Films that contain lead compared by surface energy, electron affinity and band gap

Calculations with r2SCAN in GPAW give the surface energy, electron affinity and band gap shown here. The set holds 8 films that contain lead.

```json
[
  {"crystal": "Ca2PbO4(010)", "crystal structure": "Pbam", "film": "14.6 Å", "surface energy (J/m²)": 1.2, "electron affinity (eV)": 3.170, "band gap (eV)": 2.00},
  {"crystal": "PbClF(11-20)", "crystal structure": "P6_3/mmc", "film": "4.3 Å", "surface energy (J/m²)": 0.2, "electron affinity (eV)": 2.689, "band gap (eV)": 4.49},
  {"crystal": "Pb2SeS(100)", "crystal structure": "P4/nmm", "film": "6.4 Å", "surface energy (J/m²)": 0.5, "electron affinity (eV)": 3.849, "band gap (eV)": 0.84},
  {"crystal": "CdPbTeSe(11-20)", "crystal structure": "R3m", "film": "8.5 Å", "surface energy (J/m²)": 0.2, "electron affinity (eV)": 3.764, "band gap (eV)": 1.31},
  {"crystal": "HgPbS2(11-20)", "crystal structure": "R3m", "film": "6.1 Å", "surface energy (J/m²)": 0.3, "electron affinity (eV)": 3.873, "band gap (eV)": 1.67},
  {"crystal": "ZnPbS2(11-20)", "crystal structure": "R3m", "film": "7.8 Å", "surface energy (J/m²)": 0.3, "electron affinity (eV)": 3.337, "band gap (eV)": 1.99},
  {"crystal": "PbTe(010)", "crystal structure": "NiAs type", "film": "15.5 Å", "surface energy (J/m²)": 0.3, "electron affinity (eV)": 4.168, "band gap (eV)": 0.67},
  {"crystal": "Pb2TeSe(110)", "crystal structure": "P4mm", "film": "12.7 Å", "surface energy (J/m²)": 0.2, "electron affinity (eV)": 3.613, "band gap (eV)": 1.07}
]
```

In most cases, the electron affinity is smaller when the band gap is larger. This is a tendency, not a law. Not every crystal fits. HgPbS2(11-20) has a larger band gap than Pb2TeSe(110) (1.67 eV against 1.07 eV), but a larger electron affinity (3.873 eV against 3.613 eV). Split the table in two. The 3 crystals that contain tellurium average 3.848 eV in electron affinity, the others 3.384 eV.